Computed substitution energy, distance to the site's neighbours and change in volume per atom of point defects in crystals that contain molybdenum

Here are 7 point defects in crystals that contain molybdenum. For each one we give the substitution energy, distance to the site's neighbours and change in volume per atom, calculated with PBEsol in VASP.

```
crystal  crystal structure                      defect  substitution energy (eV)  mean distance to neighbours (Å)  change in volume (%)
MoSiC2               P-4m2  Al-doped, cell of 32 atoms                     −1.72                             2.03                −0.431
ZrMoN2               P-6m2   O-doped, cell of 36 atoms                     −1.20                             2.40                 0.901
MoPb2               P6_422  In-doped, cell of 27 atoms                     −0.73                             3.23                −0.886
NbCuWMo              F-43m  Co-doped, cell of 32 atoms                     −0.63                             2.67                −0.270
Mo3Sb7               Im-3m   P-doped, cell of 40 atoms                     −0.07                             2.79                −1.206
Mo                     bcc  Fe-doped, cell of 32 atoms                      0.60                             2.70                −0.717
MoB2                P6/mmm   C-doped, cell of 24 atoms                      2.03                             1.64                 0.184
```

In-doped MoPb2 has the largest distance to the site's neighbours in the table, at 3.23 Å. C-doped MoB2 has the smallest distance to the site's neighbours, at 1.64 Å. The change in volume per atom and the distance to the site's neighbours mostly move in opposite directions here. Where the change in volume per atom is larger, the distance to the site's neighbours is usually smaller. Compare O-doped ZrMoN2 with Al-doped MoSiC2. The change in volume per atom is 0.901 % for O-doped ZrMoN2 and −0.431 % for Al-doped MoSiC2. By the tendency, you would expect the opposite of what we find: the distance to the site's neighbours of O-doped ZrMoN2 is larger, 2.40 Å against 2.03 Å. All defects here are neutral, and their energies refer to atoms exchanged with the pure elements.